The values in the table were not taken from experiment but calculated with PBE+U in VASP 6.6.1: they gave the volume per atom and maximum atomic spin moment of 13 crystals that contain silver. The column for mean atomic mass did not come from the calculations. It was worked out from the formula.

```
crystal     structure  mean atomic mass (u)  volume per atom (Å³)  max. spin moment of an atom (μB)
YVAgO4         P4/nmm                 44.53                 14.36                              0.33
Li3V2AgF12         P1                 25.48                 12.51                              0.99
VAg2O2F           P-1                 52.95                 13.97                              1.88
TiV2AgF11        C2/m                 31.11                 13.88                              1.88
V3Ag2SbO8        C2/m                 44.17                 12.92                              1.90
Cr3CuAgO7        Fmmm                 36.62                 11.06                              2.69
CoAg5Si2O8         C2                 48.90                 14.15                              2.72
CoAgSi2O6        C2/c                 31.90                 11.73                              2.74
CrAg4SnO6      P6_322                 58.18                 14.27                              2.95
Mn3CoAg2O8        R3m                 40.53                 11.79                              3.42
Na2MnAgO3    P4_2/mnm                 36.68                 13.56                              3.75
Li3MnAg2F8         Cm                 31.68                 13.29                              3.86
EuAg2O2      I4_1/amd                 79.94                 17.28                              6.72
```

On the whole, the mean atomic mass was higher where the volume per atom was larger. Comparing TiV2AgF11 with Mn3CoAg2O8 gave a counterexample. The volume per atom of TiV2AgF11, 13.88 Å³, was larger than that of Mn3CoAg2O8, 11.79 Å³, whereas its mean atomic mass, 31.11 u, was lower than the 40.53 u found for Mn3CoAg2O8. The volume per atom was largest for EuAg2O2 and smallest for Cr3CuAgO7, with values of 17.28 Å³ and 11.06 Å³. Nearly equal volumes per atom did not mean similar mean atomic masses: VAg2O2F and TiV2AgF11, at 13.97 Å³ and 13.88 Å³, had mean atomic masses of 52.95 u and 31.11 u.